Calculated values of the elastic constant C13 and phonon-limited resistivity at 300 K are reported here for 19 crystals that contain carbon. All calculations were carried out in the unnamed plane-wave code at the r2SCAN level.

```
crystal             C13 (GPa)  resistivity from phonons at 300 K (μΩ cm)
Hf2C (CdI2 type)        55.64                                      25.93
Ta2NbCN2 (P-6m2)       127.91                                      23.66
HfTiCN (P4/mmm)        112.15                                      15.98
HfTa2C3 (P-3m1)        177.42                                      20.87
Hf2TiC3 (P-3m1)        124.32                                      14.22
TaVC2 (P-3m1)          188.79                                      30.86
TiVMoC2 (R3m)          147.02                                      20.26
Ti3AlC2 (P6_3/mmc)      70.88                                      16.89
HfTiCN (P3m1)           94.83                                      34.27
W2MoC3 (P-6m2)         174.31                                      11.40
TaW2C3 (P-6m2)         159.20                                      27.94
NbSiC2 (P6_3mc)        118.29                                      49.92
TaSiC2 (P6_3mc)        119.32                                      37.30
WC (WC type)           174.86                                      12.82
ZrAlC2 (R-3m)          123.65                                      21.67
Nb2C (CdI2 type)       123.81                                      23.04
ZrHfC2 (P4/mmm)        109.27                                      16.29
NbAlWC (P-6m2)         155.67                                      22.33
VWC2 (P-6m2)           160.17                                      67.72
```

The highest phonon-limited resistivity at 300 K in the table is found for VWC2 (67.72 μΩ cm), the lowest for W2MoC3 (11.40 μΩ cm). Across these crystals, the phonon-limited resistivity at 300 K gives no clear indication of the elastic constant C13. It should be kept in mind that the possibility of making all of these crystals is not shown by such calculations. Some of them exist only on paper.